## Table of density of states near the Fermi level, mean nearest-neighbour distance and work function for films with (110) faces

The workflow computed density of states near the Fermi level, mean nearest-neighbour distance and work function for 11 films with (110) faces. It used PBE as the method and VASP as the program. The results are collected in the following table.

```
crystal         crystal structure                     film  DOS within 0.2 eV of the Fermi level (states/eV per atom)  mean nearest-neighbour distance (Å)  work function (eV)
Ni(110)                       fcc                    8.7 Å                                                      1.901                               2.4201               4.552
NiRu(110)                       –   9 Å, Ru at the surface                                                      1.601                               2.5291               4.843
Ni2PtSn(110)                    –   8 Å, Sn at the surface                                                      1.082                               2.6055               4.394
Fe(110)                       bcc                   16.0 Å                                                      1.061                               2.4443               4.753
TaMo(110)                       –   9 Å, Mo at the surface                                                      0.965                               2.6595               4.346
NbMo(110)                       –   9 Å, Mo at the surface                                                      0.949                               2.6492               4.388
K(110)                          –   11 Å, K at the surface                                                      0.888                               4.5392               2.425
Ti2Al3Ni5(110)                  –  10 Å, Ti at the surface                                                      0.610                               2.4776               4.087
LuInAu2(110)              Heusler                    9.8 Å                                                      0.536                               2.9697               4.111
Li(110)                       bcc                   12.1 Å                                                      0.515                               2.9167               3.239
Al3NiCuIr(110)               P4mm                    4.2 Å                                                      0.501                               2.4959               4.765
```

The data show an inverse tendency. A larger work function generally comes with a smaller mean nearest-neighbour distance. The tendency does not hold for every pair. For NiRu(110), the work function is larger than for Ni(110) (4.843 eV and 4.552 eV), but the mean nearest-neighbour distance is larger (2.5291 Å and 2.4201 Å). Another exception is Ni2PtSn(110) compared with Ti2Al3Ni5(110). Ni2PtSn(110) has the larger work function, at 4.394 eV against 4.087 eV. Its mean nearest-neighbour distance is nonetheless larger, at 2.6055 Å against 2.4776 Å.